The table lists the band gap, shear modulus and Poisson's ratio of 6 crystals that contain zinc, calculated with rVV10 in the unnamed code.

```json
[
  {"crystal": "ZnS (P6_222)", "band gap (eV)": 1.21, "shear modulus (GPa)": 39, "Poisson's ratio": 0.2836},
  {"crystal": "ZnI2 (P4_2/nmc)", "band gap (eV)": 1.94, "shear modulus (GPa)": 9, "Poisson's ratio": 0.2959},
  {"crystal": "ZnWO4 (P2/c)", "band gap (eV)": 2.81, "shear modulus (GPa)": 49, "Poisson's ratio": 0.3496},
  {"crystal": "ZnGe2SnO5 (P3m1)", "band gap (eV)": 0.00, "shear modulus (GPa)": 14, "Poisson's ratio": 0.3774},
  {"crystal": "ZnGa2SiAs4 (I-42m)", "band gap (eV)": 0.23, "shear modulus (GPa)": 40, "Poisson's ratio": 0.2343},
  {"crystal": "ZnCl2 (R-3m)", "band gap (eV)": 3.71, "shear modulus (GPa)": 12, "Poisson's ratio": 0.3125}
]
```

The band gap ranges from 0.00 eV for ZnGe2SnO5 to 3.71 eV for ZnCl2. No systematic dependence of the shear modulus on the band gap is apparent.